Let's look at 12 point defects in crystals that contain nitrogen. We use the unnamed code with r2SCAN+D4 to calculate their change in volume per atom and maximum gap near the Fermi level, and the table sums them up.

| crystal | crystal structure | defect | change in volume (%) | max. gap near the Fermi level (eV) |
|---|---|---|---|---|
| AlN | wurtzite | Ga-doped, cell of 72 atoms | 0.256 | 4.86 |
| CdCN2 | R-3m | 6.25% Ga | -1.349 | 2.50 |
| SiN2 | Pa-3 | B-doped, cell of 48 atoms | -0.953 | 5.45 |
| ZnSiN2 | Pna2_1 | In-doped, cell of 32 atoms | 3.058 | 3.27 |
| Li4HN | I4_1/a | O-doped, cell of 60 atoms | -0.359 | 2.48 |
| AlGa3In2N6 | P3m1 | O-doped, cell of 36 atoms | 0.699 | 0.64 |
| B3PC6N2 | P1 | S-doped, cell of 48 atoms | 3.193 | 1.76 |
| Zn3N2 | Ia-3 | C-doped, cell of 40 atoms | 0.318 | 0.24 |
| BN | wurtzite | As-doped, cell of 72 atoms | 3.259 | 4.58 |
| InN | wurtzite | Se-doped, cell of 48 atoms | 0.206 | 0.37 |
| CuBC4N4 | P-43m | Ga-doped, cell of 40 atoms | -0.620 | 2.47 |
| ZnCN2 | I-42d | Cd-doped, cell of 48 atoms | 1.979 | 3.69 |

As-doped BN has the largest change in volume per atom in the table, 3.259 %, and CdCN2 with 6.25% Ga has the smallest, -1.349 %. If we plot change in volume per atom against maximum gap near the Fermi level for these crystals, we get no clear pattern. The 3 crystals that contain boron have a mean change in volume per atom of 1.944 %, and the others have one of 0.428 %.